## Computed ionisation energy, electron affinity and minimum direct gap for sheets that contain hafnium

Listed below are the ionisation energy, electron affinity and minimum direct gap of 19 sheets that contain hafnium, as calculated with HSE06@PBE using GPAW. All calculations were performed on structures previously relaxed with r2SCAN+D3(BJ).

```
crystal             form  ionisation energy (eV)  electron affinity (eV)  minimum direct gap (eV)
ZrHf2Se2S4      2 layers                   6.456                   4.733                    1.908
HfPtS4      single layer                   6.553                   4.947                    2.066
ZrHfSe2S2   single layer                   6.307                   4.708                    1.664
Zr2HfSe6        2 layers                   6.021                   4.702                    2.067
ZrHf4Se10   single layer                   5.989                   4.588                    1.487
Hf2SnS6         2 layers                   7.135                   5.275                    2.454
ZrHfS4      single layer                   6.968                   4.737                    2.231
HfSeS           5 layers                   6.222                   4.814                    1.465
ZrHf2Se5S   single layer                   6.112                   4.609                    1.697
Hf2Se3S         3 layers                   6.119                   4.768                    1.454
ZrHfSn2S8       2 layers                   7.191                   4.997                    2.575
HfSn3S8     single layer                   7.391                   5.536                    1.905
Zr2Hf3S10   single layer                   6.949                   4.750                    2.249
Hf3Se5S         2 layers                   6.095                   4.644                    2.210
HfSe2           4 layers                   5.971                   4.675                    2.382
Hf3SeS5         3 layers                   6.702                   4.752                    2.483
ZrHfSe4     single layer                   6.022                   4.675                    1.410
HfS2            2 layers                   6.916                   4.757                    3.062
ZrHfSe3S        3 layers                   6.129                   4.818                    1.390
```

Of the crystals listed, HfSn3S8 has the largest electron affinity (5.536 eV) and ZrHf4Se10 the smallest electron affinity (4.588 eV). The ionisation energies and electron affinities in the table are broadly correlated: crystals with a higher ionisation energy mostly show a larger electron affinity. Counter to this tendency, the electron affinity of ZrHfS4 (4.737 eV) is smaller than that of ZrHfSe3S (4.818 eV), even though the ionisation energy of ZrHfS4 is higher (6.968 eV vs 6.129 eV). A further exception is found for ZrHf2Se2S4 and Hf2Se3S: ZrHf2Se2S4 has the higher ionisation energy of the two (6.456 eV against 6.119 eV), yet its electron affinity (4.733 eV) is smaller than that of Hf2Se3S (4.768 eV). Averaged over the 3 crystals that contain tin, the electron affinity is 5.269 eV. For the other crystals, the average is 4.730 eV.